The maximum zone-centre phonon frequency without LO shift and lattice parameter a in this table belong to 6 crystals of space group R32 that contain fluorine and result from calculations with SevenNet-l3i5 in SevenNet.

```
crystal     max. phonon at Γ, no LO shift (cm⁻¹)  a (Å)
RbCd2BO3F2                                1199.2  5.281
RbHg2BO3F2                                1195.8  5.264
RbZn2BO3F2                                1227.8  4.987
RbMg2BO3F2                                1238.8  4.956
KMg2BO3F2                                 1242.6  4.935
NaBe2BO3F2                                1281.7  4.426
```

The lattice parameter a and the maximum zone-centre phonon frequency without LO shift mostly move in opposite directions: where the lattice parameter a is larger, the maximum zone-centre phonon frequency without LO shift is usually lower. RbCd2BO3F2 does not fit this tendency: its lattice parameter a is larger than that of RbHg2BO3F2 (5.281 Å against 5.264 Å), yet its maximum zone-centre phonon frequency without LO shift is higher, 1199.2 cm⁻¹ against 1195.8 cm⁻¹. Down one group, the lattice parameter a follows no steady trend: RbZn2BO3F2 4.987 Å, RbCd2BO3F2 5.281 Å, RbHg2BO3F2 5.264 Å. The lattice parameter a ranges from 4.426 Å for NaBe2BO3F2 up to 5.281 Å for RbCd2BO3F2.